This table covers 11 crystals that contain cadmium. Listed are density, effective hole mass and effective electron mass, calculated at the PBEsol level with VASP.

<table>
<tr><th>crystal</th><th>density (g/cm³)</th><th>hole mass (mₑ)</th><th>electron mass (mₑ)</th></tr>
<tr><td>ZnCd3Se4 (P3m1)</td><td>5.58</td><td>0.171</td><td>0.060</td></tr>
<tr><td>Mg2Zn2CdSe5 (R3m)</td><td>4.55</td><td>0.363</td><td>0.109</td></tr>
<tr><td>Cd6TeSe4S (Cm)</td><td>5.57</td><td>0.166</td><td>0.057</td></tr>
<tr><td>Cd6TeSe3S2 (C2)</td><td>5.47</td><td>0.169</td><td>0.062</td></tr>
<tr><td>MgAl3GaCdO8 (R3m)</td><td>4.78</td><td>1.206</td><td>0.312</td></tr>
<tr><td>MgCd3TeSe3 (P3m1)</td><td>5.13</td><td>0.298</td><td>0.079</td></tr>
<tr><td>Mg2ZnCdHg2Te6 (Pmm2)</td><td>5.85</td><td>0.160</td><td>0.062</td></tr>
<tr><td>Zn3Cd3Te5S (Cm)</td><td>5.70</td><td>0.184</td><td>0.079</td></tr>
<tr><td>Cd4SnS6 (Cc)</td><td>4.73</td><td>0.503</td><td>0.159</td></tr>
<tr><td>MgCd2HgTe4 (I-4)</td><td>5.85</td><td>0.158</td><td>0.063</td></tr>
<tr><td>MgZn2Cd3Te6 (P31m)</td><td>5.45</td><td>0.234</td><td>0.090</td></tr>
</table>

In most pairs of crystals, the one with the higher density has the smaller effective hole mass. An exception: MgAl3GaCdO8 has a density of 4.78 g/cm³ against 4.55 g/cm³ for Mg2Zn2CdSe5, so the higher value, but an effective hole mass of 1.206 mₑ against 0.363 mₑ, which is larger. For MgAl3GaCdO8 and Cd4SnS6, density is nearly equal at 4.78 g/cm³ and 4.73 g/cm³, while effective hole mass differs clearly, 1.206 mₑ against 0.503 mₑ.